**Calculated ionisation energy and minimum direct gap across films that contain oxygen**

We computed ionisation energy and minimum direct gap with PBE+D3 in SIESTA 5.4.2 for 11 films that contain oxygen, and the table gives the results. The geometries come from an earlier relaxation with PBE.

| crystal | crystal structure | film | ionisation energy (eV) | minimum direct gap (eV) |
|---|---|---|---|---|
| GeSnO4(110) | I4_1md | 9.4 Å | 7.83 | 1.37 |
| In2O3(0001) | R-3c | 9.8 Å | 6.45 | 1.38 |
| SiO2(110) | C222_1 | 13.2 Å | 6.46 | 1.45 |
| Ca2PbO4(010) | Pbam | 5.0 Å | 4.76 | 1.78 |
| SnO2(0001) | P3_221 | 8.5 Å | 7.41 | 1.84 |
| NaLaSeO(11-20) | R3m | 16.0 Å | 3.59 | 1.86 |
| Ga2O3(100) | C2/m | 12.1 Å | 6.97 | 1.94 |
| MgZnO2(11-20) | P3m1 | 4.9 Å | 5.33 | 2.27 |
| Si2SeO3(001) | – | 7 Å, Se at the surface | 6.27 | 2.51 |
| Si2SO3(001) | – | 7 Å, S at the surface | 6.83 | 2.97 |
| CsClO4(001) | F-43m | 16.2 Å | 6.77 | 5.39 |

There is no obvious pattern linking the ionisation energy to the minimum direct gap in these results. The minimum direct gap runs from 1.37 eV for GeSnO4(110) up to 5.39 eV for CsClO4(001). Compare Si2SO3(001) and CsClO4(001): almost equal in ionisation energy (6.83 eV against 6.77 eV), but well apart in minimum direct gap (2.97 eV against 5.39 eV).